Calculated band gap, minimum optical phonon frequency and maximum zone-centre phonon frequency without LO shift, crystals that contain oxygen

Here we collect band gap, minimum optical phonon frequency and maximum zone-centre phonon frequency without LO shift of 7 crystals that contain oxygen, each value calculated with LDA using SIESTA.

```
crystal	structure	band gap (eV)	min. optical phonon at Γ (cm⁻¹)	max. phonon at Γ, no LO shift (cm⁻¹)
CaCd3O4	Pm-3m	0.00	101.97	419.1
TaO2	CdI2 type	0.00	337.67	599.7
CaCuO2	P4/mmm	0.00	120.65	640.9
WO2	R3m	1.01	505.61	736.1
TaAlPb2O6	P4/mmm	1.27	60.39	763.6
SiO2	CdI2 type	6.31	565.84	853.3
MgBeO2	P3m1	4.65	224.30	873.1
```

The band gap and the maximum zone-centre phonon frequency without LO shift tend to rise together here: a larger band gap usually comes with a higher maximum zone-centre phonon frequency without LO shift. Compare SiO2 with MgBeO2: the band gap of SiO2 is larger (6.31 eV against 4.65 eV), and still its maximum zone-centre phonon frequency without LO shift is lower, at 853.3 cm⁻¹ against 873.1 cm⁻¹. LDA usually gives band gaps smaller than those measured.